Elemental crystals: mean nearest-neighbour distance and density of states at the Fermi level

Listed are 6 elemental crystals together with their mean nearest-neighbour distance and density of states at the Fermi level. The values were calculated in VASP 6.6.1 with PBE.

```
crystal  structure  mean nearest-neighbour distance (Å)  DOS at the Fermi level (states/eV per atom)
Al             bcc                               2.8016                                          0.4
Al          P6/mmm                               2.7060                                          0.5
Al          I4/mmm                               2.7951                                          0.5
Mn             bcc                               2.4046                                          2.2
Bi             bcc                               3.4473                                          0.7
Te           Pm-3m                               3.2009                                          0.6
```

The largest mean nearest-neighbour distance in the table belongs to Bi (3.4473 Å), the smallest to Mn (2.4046 Å). The values of the mean nearest-neighbour distance and of the density of states at the Fermi level appear largely unrelated in the present selection.